### Crystals of space group P-4, density, volume per atom and lattice parameter c

Here are 13 crystals of space group P-4. Their density, volume per atom and lattice parameter c were calculated with PET-OMAD-S in UPET. The mean atomic mass is not a computed result, it follows from the formula.

\begin{tabular}{lrrrr}
\hline
crystal & density (g/cm³) & mean atomic mass (u) & volume per atom (Å³) & c (Å) \\
\hline
Zr3Si5C8 & 4.29 & 32 & 12.35 & 9.077 \\
Hf3Si5C8 & 6.55 & 48 & 12.23 & 9.082 \\
ScGaP2O8 & 2.44 & 25 & 17.24 & 7.733 \\
Si3GeO8 & 2.58 & 24 & 15.28 & 7.425 \\
Ta3Si5C8 & 6.88 & 49 & 11.75 & 9.032 \\
Ga3In5N8 & 6.71 & 56 & 13.84 & 9.549 \\
AlAgSeS & 4.58 & 61 & 22.30 & 10.753 \\
AlGaAg2Se2S2 & 4.95 & 67 & 22.43 & 10.762 \\
Ti3Si5C8 & 3.48 & 24 & 11.35 & 8.957 \\
Zn4Si3GeN8 & 5.25 & 33 & 10.50 & 8.423 \\
Na6AsPSe8 & 3.79 & 55 & 23.99 & 7.281 \\
GaCuSeS & 5.12 & 61 & 19.80 & 10.781 \\
ZnHgSiSe2S2 & 5.42 & 74 & 22.59 & 11.251 \\
\hline
\end{tabular}

At 11.251 Å, the lattice parameter c of ZnHgSiSe2S2 is the largest here. The lattice parameter c of Na6AsPSe8, 7.281 Å, is the smallest. Crystals with a higher mean atomic mass mostly have a larger lattice parameter c too. An exception: Na6AsPSe8 has a higher mean atomic mass than Zr3Si5C8 (55 u, 32 u), and still its lattice parameter c is smaller (7.281 Å, 9.077 Å). Similar mean atomic mass does not mean similar lattice parameter c: Ga3In5N8 and Na6AsPSe8 have 56 u and 55 u, but 9.549 Å and 7.281 Å. Split the table: the 4 crystals that contain sulfur average 10.887 Å in lattice parameter c, the others 8.507 Å. The lattice parameter c grows steadily down the group: Ti3Si5C8 8.957 Å, Zr3Si5C8 9.077 Å, Hf3Si5C8 9.082 Å.